# Table of band gap, mean nearest-neighbour distance and effective hole mass, crystals of space group I4_1/amd

Calculated values (r2SCAN, VASP) of the band gap, mean nearest-neighbour distance and effective hole mass are tabulated for 16 crystals of space group I4_1/amd. Values of mean atomic mass follow directly from the chemical formula.

| crystal | band gap (eV) | mean atomic mass (u) | mean nearest-neighbour distance (Å) | hole mass (mₑ) |
|---|---|---|---|---|
| ZrSiO4 | 5.228 | 31 | 1.710 | 2.35 |
| ScPO4 | 5.199 | 23 | 1.639 | 2.44 |
| BiVO4 | 2.845 | 54 | 1.829 | 0.77 |
| LiInO2 | 2.558 | 38 | 2.171 | 0.96 |
| TiO2 | 2.486 | 27 | 1.938 | 1.47 |
| MgCr2O4 | 2.437 | 27 | 1.972 | 2.22 |
| CaCrO4 | 2.394 | 26 | 1.776 | 4.65 |
| BaAg2O2 | 2.157 | 77 | 2.178 | 0.66 |
| SrCu2O2 | 2.137 | 49 | 1.964 | 0.78 |
| ScInN2 | 1.885 | 47 | 2.249 | 0.57 |
| NaBiO2 | 1.213 | 66 | 2.402 | 0.24 |
| HfSiSe4 | 1.099 | 87 | 2.347 | 0.85 |
| YVS4 | 0.848 | 45 | 2.247 | 1.17 |
| LuVS4 | 0.815 | 59 | 2.235 | 1.14 |
| CaHfN2 | 0.530 | 62 | 2.214 | 0.60 |
| LuVSe4 | 0.493 | 90 | 2.358 | 0.90 |

As a rule, the mean atomic mass falls as the effective hole mass rises in this table. LuVSe4 and ScInN2 run against this. LuVSe4 has the larger effective hole mass (0.90 mₑ against 0.57 mₑ), but its mean atomic mass, 90 u, is higher than the 47 u of ScInN2.

The tendency is also not followed by HfSiSe4 when compared with CaHfN2. Although a larger effective hole mass is recorded for HfSiSe4 (0.85 mₑ, against 0.60 mₑ for CaHfN2), its mean atomic mass of 87 u is higher than that of CaHfN2, which is 62 u. CaCrO4 has the largest effective hole mass (4.65 mₑ) and NaBiO2 the smallest effective hole mass (0.24 mₑ).